# Computed change in volume per atom and maximum gap near the Fermi level of selected point defects in crystals that contain copper

We computed the change in volume per atom and maximum gap near the Fermi level of 8 point defects in crystals that contain copper with r2SCAN+SOC in the unnamed code. The values are listed below.

| crystal | crystal structure | defect | change in volume (%) | max. gap near the Fermi level (eV) |
|---|---|---|---|---|
| CdCu2GeS4 | Pmn2_1 | Ga-doped, cell of 32 atoms | 0.09 | 0.919 |
| Cu2HgGeS4 | Pmn2_1 | Ga-doped, cell of 32 atoms | 0.03 | 0.484 |
| CuInS2 | I-42d | 10% Ga | -1.30 | 0.412 |
| GaCuO2 | Pna2_1 | 25% Al | -1.65 | 0.393 |
| CuAg2PSe4 | I-4 | As-doped, cell of 40 atoms | 0.87 | 0.373 |
| Cu2ZnSnS4 | I-4 | Hf-doped, cell of 40 atoms | 2.32 | 0.352 |
| Cu2ZnSnSe4 | I-42m | Ga-doped, cell of 40 atoms | 2.00 | 0.341 |
| GaCuSe2 | I-42d | 25% Cd | 6.90 | 0.227 |

- The maximum gap near the Fermi level is largest for Ga-doped CdCu2GeS4 (0.919 eV) and smallest for GaCuSe2 with 25% Cd (0.227 eV).
- In most cases, a larger maximum gap near the Fermi level goes together with a smaller change in volume per atom.
- A comparison of Ga-doped CdCu2GeS4 with GaCuO2 with 25% Al runs against this tendency: Ga-doped CdCu2GeS4 has a larger maximum gap near the Fermi level (0.919 eV against 0.393 eV), and yet its change in volume per atom, 0.09 %, is larger than the -1.65 % of GaCuO2 with 25% Al.
- The mean maximum gap near the Fermi level is 0.542 eV for the 4 crystals that contain sulfur and 0.334 eV for all other entries.